# Calculated elastic constant C12, elastic constant C11 and Young's modulus for crystals of three elements

We ran SevenNet-0 calculations in SevenNet 0.13.0 for 9 crystals of three elements. The table shows the resulting elastic constant C12, elastic constant C11 and Young's modulus.

```
crystal                    C12 (GPa)  C11 (GPa)  Young's modulus (GPa)
Cs3MgBr5 (I4/mcm)               6.51      10.73                    9.8
Ge4Te3Se (Pm-3m)                7.81     169.03                   91.0
Na3BrCl2 (P-6m2)               14.67      35.99                   24.8
AlIn6As7 (I-4m2)               28.20      72.75                   48.5
Li4FeF7 (F-43m)                42.66      55.90                   37.0
VFeSb (half-Heusler)           94.56     171.14                   47.4
CaTiO3 (cubic perovskite)     103.00     321.97                  247.3
BaRuO3 (cubic perovskite)     115.23     186.75                  141.6
Co3IrSi4 (R3)                 155.49     284.69                  189.2
```

Compare the elastic constant C11 and Young's modulus columns. Mostly, where the elastic constant C11 is higher, the Young's modulus is higher too. Not all crystals follow it. VFeSb has a higher elastic constant C11 than Ge4Te3Se, 171.14 GPa versus 169.03 GPa. Its Young's modulus, however, is lower: 47.4 GPa versus 91.0 GPa.